The following table reports calculated maximum zone-centre phonon frequency without LO shift and band gap for 6 crystals of space group P-3m1 that contain antimony. The calculations were made with r2SCAN, and VASP was used throughout. The values of mean atomic mass are taken from the formula of each crystal and were not calculated.

```
crystal   max. phonon at Γ, no LO shift (cm⁻¹)  mean atomic mass (u)  band gap (eV)
CaMg2Sb2                                251.94                 66.44            1.2
YbMg2Sb2                                245.78                 93.04            1.1
Mg3Sb2                                  250.01                 63.29            0.6
CaCd2Sb2                                166.57                101.68            0.5
CaMn2Sb2                                213.53                 78.69            0.4
BaCd2Sb2                                134.81                121.13            0.2
```

A tendency is apparent: the maximum zone-centre phonon frequency without LO shift is mostly lower in those crystals where the mean atomic mass is higher. Compare CaMg2Sb2 and Mg3Sb2: the mean atomic mass is higher for CaMg2Sb2 (66.44 u against 63.29 u), whereas the maximum zone-centre phonon frequency without LO shift of CaMg2Sb2 is higher (251.94 cm⁻¹ against 250.01 cm⁻¹). This does not follow the tendency.